# Point defects in crystals that contain tantalum compared by distance to the site's neighbours, density of states near the Fermi level and change in volume per atom

For 12 point defects in crystals that contain tantalum we tabulate the distance to the site's neighbours, density of states near the Fermi level and change in volume per atom. These are computed results, obtained with PBE using the unnamed code.

| crystal | crystal structure | defect | mean distance to neighbours (Å) | DOS within 0.4 eV of the Fermi level (states/eV per atom) | change in volume (%) |
|---|---|---|---|---|---|
| TaNi3 | Pmmn | Ti-doped, cell of 32 atoms | 2.5924 | 0.6 | −0.51 |
| Ta3Nb2C5 | R-3m | 16.7% Hf | 2.2930 | 0.3 | 1.07 |
| TaNbCN | Pmm2 | O-doped, cell of 32 atoms | 2.2803 | 0.4 | −0.27 |
| TiTaV2C4 | P2/c | 12.5% Cr | 2.1123 | 0.4 | −0.19 |
| Ti2Ta2Si3Ge | Pm | As-doped, cell of 32 atoms | 2.7741 | 0.6 | −0.27 |
| TiTaMo4 | Amm2 | Hf-doped, cell of 36 atoms | 2.9753 | 0.7 | 0.79 |
| TiTaAl2 | P2/m | Ge-doped, cell of 36 atoms | 2.8860 | 0.9 | −0.08 |
| TaZnB4 | Pmmm | 12.5% C | 1.6863 | 0.2 | −0.45 |
| TaWMo2 | Cmm2 | 11.1% Ti | 2.7876 | 0.5 | −0.27 |
| TaNbN2 | Imm2 | S-doped, cell of 32 atoms | 2.3443 | 0.1 | 2.64 |
| TiTaAl4 | Amm2 | Fe-doped, cell of 36 atoms | 2.7965 | 0.4 | −0.81 |
| ZrTa6C7 | R-3m | P-doped, cell of 42 atoms | 2.4633 | 0.3 | 2.09 |

Of the crystals listed, Hf-doped TiTaMo4 has the largest distance to the site's neighbours (2.9753 Å) and TaZnB4 with 12.5% C the smallest (1.6863 Å). There is a tendency, rather than a strict rule, for a higher density of states near the Fermi level to accompany a larger distance to the site's neighbours. The trend does not hold for Ti-doped TaNi3 and Fe-doped TiTaAl4. Although the density of states near the Fermi level of Ti-doped TaNi3 is higher (0.6 states/eV per atom against 0.4 states/eV per atom), its distance to the site's neighbours of 2.5924 Å is smaller than the 2.7965 Å of Fe-doped TiTaAl4.